Below you'll find the minimum direct gaps of 8 crystals that contain lithium. Everything was calculated in GPAW at the r2SCAN level. The geometries come from an earlier relaxation with PBE. The mean atomic mass follows directly from the chemical formula, so no calculation was needed for it.

| crystal | structure | minimum direct gap (eV) | mean atomic mass (u) |
|---|---|---|---|
| LiPbI3 | cubic perovskite | 1.68 | 119.0 |
| LiBiSe2 | R-3m | 1.32 | 93.5 |
| LiBiO2 | R-3m | 1.78 | 62.0 |
| LiTaNbAgO6 | C2 | 3.00 | 48.5 |
| LiSbO2 | R-3m | 1.45 | 40.2 |
| Li2HfF6 | P-31m | 8.25 | 34.0 |
| LiAsO2 | R-3m | 1.84 | 28.5 |
| Li2O | antifluorite | 5.91 | 10.0 |

Of all the crystals listed, Li2HfF6 comes out with the largest minimum direct gap, 8.25 eV, while LiBiSe2 has the smallest, 1.32 eV. Minimum direct gap and mean atomic mass mostly pull in opposite directions in this table. It doesn't hold for LiBiO2 compared with LiSbO2. Its minimum direct gap is larger (1.78 eV against 1.45 eV), yet its mean atomic mass, at 62.0 u, is higher than that of LiSbO2, at 40.2 u. Here minimum direct gap neither rises nor falls all the way as one element moves down its group: LiAsO2 1.84 eV, LiSbO2 1.45 eV, LiBiO2 1.78 eV.